The table below lists 14 films that contain zirconium with their electron affinity and band gap, all calculated with PBE in VASP.

\begin{tabular}{lrrrr}
\hline
crystal & crystal structure & film & electron affinity (eV) & band gap (eV) \\
\hline
Zr2HfO6(010) & – & 8 Å, Hf at the surface & 1.9 & 2.0 \\
Sr2ZrSnO6(100) & I4/m & 11.6 Å & 3.2 & 2.7 \\
Zr3Ti3Se4O8(001) & – & 8 Å, Se at the surface & 5.1 & 1.0 \\
ZrHf3O8(010) & Cmmm & 10.4 Å & 4.2 & 2.8 \\
ZrGeSO3(001) & – & 11 Å, S at the surface & 4.9 & 1.1 \\
SrZrO3(100) & Pnma & 8.8 Å & 2.2 & 3.5 \\
BaSrZr2O6(100) & I-42m & 5.9 Å & 1.4 & 3.6 \\
ZrHfS4(100) & I-4m2 & 10.1 Å & 5.1 & 1.0 \\
ZrCoSb(110) & half-Heusler & 4.3 Å & 3.7 & 0.2 \\
Sr2ZrHfO6(100) & I4/m & 5.8 Å & 1.7 & 3.6 \\
Zr5Se2O8(001) & – & 14 Å, Se at the surface & 4.5 & 1.7 \\
Zr2WO6(010) & – & 8 Å, W at the surface & 4.0 & 1.5 \\
ZrHf2TiO8(010) & Cmm2 & 10.2 Å & 5.4 & 1.5 \\
ZrGeO4(100) & I-4m2 & 5.8 Å & 3.8 & 2.5 \\
\hline
\end{tabular}

There is a tendency for the electron affinity to be smaller where the band gap is larger. Compare ZrHf2TiO8(010) with ZrCoSb(110): at 1.5 eV against 0.2 eV, the band gap of ZrHf2TiO8(010) is larger, while its electron affinity of 5.4 eV is larger than the 3.7 eV of ZrCoSb(110).